For each of 7 sheets that contain tellurium, electron affinity and minimum direct gap are given. These were obtained with PBE+rVV10L, run in VASP 6.6.1. The geometries used here come from an earlier relaxation with PBE+D3(BJ).

| crystal | form | electron affinity (eV) | minimum direct gap (eV) |
|---|---|---|---|
| BiSb3Te4Se2 | 2 layers | 4.482 | 0.44 |
| BiSbTe2Se | 2 layers | 4.516 | 0.49 |
| Ga4TeSe3 | 2 layers | 4.241 | 1.28 |
| BiSbTe3 | single layer | 4.314 | 1.03 |
| WTeSe | 4 layers | 3.518 | 1.40 |
| Bi2TeSe2 | parallel, Se over Se | 4.776 | 1.02 |
| GaTe | 2 layers | 3.725 | 1.25 |

A tendency is seen: as the minimum direct gap rises, the electron affinity mostly falls. Compare Bi2TeSe2 (minimum direct gap 1.02 eV, electron affinity 4.776 eV) with BiSb3Te4Se2 (minimum direct gap 0.44 eV, electron affinity 4.482 eV). Bi2TeSe2 has the larger minimum direct gap, yet the larger electron affinity. Averaged over the 3 crystals that contain antimony, the minimum direct gap is 0.65 eV. Over the remaining crystals it is 1.24 eV.